Surface energy and mean nearest-neighbour distance across a set of films with (100) faces that contain germanium

The 13 films with (100) faces that contain germanium in the following table are characterised by their surface energy and mean nearest-neighbour distance, each value being the result of a calculation with PET-OMAD-S in UPET 0.3.1.

```json
[
  {"crystal": "WGe2(100)", "crystal structure": "I4/mmm", "film": "6.6 Å", "surface energy (J/m²)": 2.2, "mean nearest-neighbour distance (Å)": 2.640},
  {"crystal": "NiPtGe2(100)", "crystal structure": "Pmn2_1", "film": "7.2 Å", "surface energy (J/m²)": 1.5, "mean nearest-neighbour distance (Å)": 2.381},
  {"crystal": "Si4GeC(100)", "crystal structure": "Imm2", "film": "7.2 Å", "surface energy (J/m²)": 1.2, "mean nearest-neighbour distance (Å)": 2.133},
  {"crystal": "Ti2SiGe3(100)", "crystal structure": "C2", "film": "8.6 Å", "surface energy (J/m²)": 1.6, "mean nearest-neighbour distance (Å)": 2.559},
  {"crystal": "GeSnO4(100)", "crystal structure": "Cmmm", "film": "6.5 Å", "surface energy (J/m²)": 1.0, "mean nearest-neighbour distance (Å)": 1.893},
  {"crystal": "Si2Ge2SnC(100)", "crystal structure": "Imm2", "film": "7.7 Å", "surface energy (J/m²)": 1.2, "mean nearest-neighbour distance (Å)": 2.082},
  {"crystal": "PdPtGe2(100)", "crystal structure": "Pmn2_1", "film": "7.3 Å", "surface energy (J/m²)": 1.3, "mean nearest-neighbour distance (Å)": 2.460},
  {"crystal": "Pt3Ge2(100)", "crystal structure": "Cmcm", "film": "3.5 Å", "surface energy (J/m²)": 1.0, "mean nearest-neighbour distance (Å)": 2.371},
  {"crystal": "VW3Si6Ge2(100)", "crystal structure": "C2/m", "film": "3.9 Å", "surface energy (J/m²)": 2.1, "mean nearest-neighbour distance (Å)": 2.490},
  {"crystal": "TiTaSi3Ge(100)", "crystal structure": "C2", "film": "4.3 Å", "surface energy (J/m²)": 1.7, "mean nearest-neighbour distance (Å)": 2.550},
  {"crystal": "YAlGe(100)", "crystal structure": "Cmcm", "film": "6.1 Å", "surface energy (J/m²)": 1.3, "mean nearest-neighbour distance (Å)": 2.764},
  {"crystal": "TiNbGe2(100)", "crystal structure": "Cmmm", "film": "3.6 Å", "surface energy (J/m²)": 1.9, "mean nearest-neighbour distance (Å)": 2.591},
  {"crystal": "NiPdGe2(100)", "crystal structure": "Pmn2_1", "film": "5.3 Å", "surface energy (J/m²)": 1.4, "mean nearest-neighbour distance (Å)": 2.362}
]
```

Among these crystals the mean nearest-neighbour distance is largest for YAlGe(100), at 2.764 Å, and smallest for GeSnO4(100), at 1.893 Å. Comparing the mean nearest-neighbour distance with the surface energy, one finds that the two mostly rise together, a larger mean nearest-neighbour distance going with a higher surface energy in most of the table. Compare YAlGe(100) and VW3Si6Ge2(100). Although the mean nearest-neighbour distance of YAlGe(100) is larger (2.764 Å against 2.490 Å), its surface energy (1.3 J/m²) is lower than the 2.1 J/m² of VW3Si6Ge2(100).